### Calculated mean nearest-neighbour distance and energy above the bulk of single layers

Calculations with PET-OMAD-S+D3(BJ), performed in UPET, provide the mean nearest-neighbour distance and energy above the bulk of the 17 single layers shown below.

| crystal | mean nearest-neighbour distance (Å) | energy above the bulk (J/m²) |
|---|---|---|
| YCl3 | 2.6193 | 0.2 |
| Mg3ICl5 | 2.5286 | 0.3 |
| MgCdCl4 | 2.5188 | 0.3 |
| B4PN3 | 1.5099 | 0.4 |
| ZnGa2S4 | 2.2609 | 0.4 |
| ZrNCl | 2.3122 | 0.4 |
| V2O5 | 1.6875 | 0.5 |
| In8Se5S3 | 2.5616 | 0.5 |
| LaIO | 2.7254 | 0.5 |
| Bi4SeS5 | 2.7554 | 0.6 |
| Bi4Te3S3 | 2.8237 | 0.6 |
| ZrHf2S6 | 2.5232 | 0.7 |
| BiSbTeSe2 | 2.8495 | 0.7 |
| BiSb3Te3Se3 | 2.8318 | 0.7 |
| BiSbTe3 | 3.0129 | 0.8 |
| BiAsTe2Se | 2.8706 | 0.8 |
| ScSbTeSe2 | 2.7684 | 0.9 |

Of the crystals listed, BiSbTe3 has the largest mean nearest-neighbour distance, at 3.0129 Å, and B4PN3 has the smallest, at 1.5099 Å. There is a general tendency for the mean nearest-neighbour distance to be larger when the energy above the bulk is higher. Against this tendency, the mean nearest-neighbour distance of V2O5 is smaller than that of YCl3, 1.6875 Å as opposed to 2.6193 Å, even though V2O5 has the higher energy above the bulk of the two (0.5 J/m² as opposed to 0.2 J/m²).